# Point defects in crystals that contain oxygen, change in volume per atom and distance to the site's neighbours

I calculated the change in volume per atom and distance to the site's neighbours of 19 point defects in crystals that contain oxygen with r2SCAN in the unnamed code, and the table below lists the results.

| crystal | crystal structure | defect | change in volume (%) | mean distance to neighbours (Å) |
|---|---|---|---|---|
| La2Zn2SbAsO2 | P4mm | Cd-doped, cell of 32 atoms | 1.1 | 2.86 |
| K2Ge2Pb2O7 | P-3 | Ba-doped, cell of 39 atoms | -1.5 | 2.77 |
| SrZrO3 | Pnma | 4.17% P | 3.3 | 2.47 |
| ZrSiO4 | I4_1/amd | Lu-doped, cell of 48 atoms | 1.0 | 2.28 |
| Zr4O | R-3 | C-doped, cell of 30 atoms | 0.8 | 2.27 |
| LuVO4 | I4_1/a | 3.12% Se | 3.3 | 2.22 |
| CdSnO3 | Pnma | 25% Bi | 4.2 | 2.20 |
| Ta2O5 | Pmmn | 12.5% Lu | 3.4 | 2.17 |
| ZnAl2O4 | spinel | Se-doped, cell of 56 atoms | 2.1 | 2.16 |
| MgZnGe2O6 | R3 | In-doped, cell of 40 atoms | 3.2 | 2.10 |
| WO3 | P4/ncc | 12.5% In | 6.2 | 2.06 |
| PbTiO3 | P4mm | Mg-doped, cell of 40 atoms | 0.5 | 2.04 |
| PbO2 | Pa-3 | Sb-doped, cell of 24 atoms | -0.9 | 2.03 |
| Ge2SnO6 | C2 | Ag-doped, cell of 36 atoms | -1.3 | 2.01 |
| BaRuO3 | R-3m | Sb-doped, cell of 30 atoms | 2.6 | 2.00 |
| Cu2O | Pn-3m | P-doped, cell of 48 atoms | 0.2 | 1.98 |
| SrCuO2 | P4/mmm | Cr-doped, cell of 32 atoms | 0.6 | 1.96 |
| MoO3 | P2_1/c | W-doped, cell of 32 atoms | -0.1 | 1.94 |
| LiSiBO4 | I-4 | Zn-doped, cell of 35 atoms | 5.8 | 1.86 |

The distance to the site's neighbours ranges from 1.86 Å for Zn-doped LiSiBO4 to 2.86 Å for Cd-doped La2Zn2SbAsO2. In this set the distance to the site's neighbours does not follow the change in volume per atom in any clear way.